Below are the density, lattice parameter a and density of states near the Fermi level for 8 crystals of space group R3m, calculated with rVV10 as implemented in the unnamed plane-wave code. The mean atomic mass does not depend on the calculations at all, as it is fixed by the formula.

```
crystal,mean atomic mass (u),density (g/cm³),a (Å),DOS within 0.2 eV of the Fermi level (states/eV per atom)
Ga2TeSe2,85.00,5.7,3.8555,0.34
TaTeS,113.54,7.9,3.5454,0.93
GeSn4C3,72.94,6.1,3.7677,0.24
TiGeSnC,62.80,5.2,3.2763,0.65
B2TeC,40.31,5.1,3.1151,0.22
HfSiSnC,84.32,7.8,3.1721,0.56
Si4GeC3,27.63,3.3,3.0711,0.23
NbSnPbC,107.71,7.6,3.4392,0.51
```

On the whole, a higher density of states near the Fermi level goes along with a higher density in this set. One pair that goes against the trend is TiGeSnC and GeSn4C3. The density of states near the Fermi level is 0.65 states/eV per atom for TiGeSnC and 0.24 states/eV per atom for GeSn4C3, while the density is 5.2 g/cm³ and 6.1 g/cm³, so the density of TiGeSnC is lower despite its higher density of states near the Fermi level. Looking at the density of states near the Fermi level, the extremes are TaTeS at 0.93 states/eV per atom and B2TeC at 0.22 states/eV per atom.